This table collects the maximum gap near the Fermi level and defect formation energy of 9 point defects in crystals that contain germanium. The values come from LDA calculations carried out in SIESTA 5.4.2.

```
crystal    crystal structure                                                                         defect  max. gap near the Fermi level (eV)  defect formation energy (eV)
Si3GeO8                   C2                              Ge-on-Si antisite (site 1 of 2), cell of 24 atoms                                 4.4                           3.9
SiGeO4                  Cmmm  Si-on-Ge antisite, −2.25% biaxial strain in the (001) plane, cell of 24 atoms                                 3.2                          −3.7
Si2GeN4                   Pm                                      N vacancy (site 4 of 8), cell of 27 atoms                                 1.4                           6.3
Zn4SiGeO8                I-4                                              Zn interstitial, cell of 29 atoms                                 1.4                           2.5
Si5GeN8                  I-4                            N vacancy (next to 1 Ge and 2 Si), cell of 27 atoms                                 1.3                           4.9
Ge2SeS                     –                                      S-on-Se antisite, sheet, cell of 36 atoms                                 1.1                          −0.4
Zn3GeO4                  R3m                                     Zn vacancy (3-fold site), cell of 31 atoms                                 0.8                           1.7
ZrGe5N8                 R-3m                                               N interstitial, cell of 29 atoms                                 0.8                           2.0
SiGe5N8                 R-3m                                     N vacancy (next to 4 Ge), cell of 27 atoms                                 0.7                           3.4
```

No clear relation between defect formation energy and maximum gap near the Fermi level is apparent in this table.

Only neutral defects are considered. The pure elements serve as the reservoir for exchanged atoms.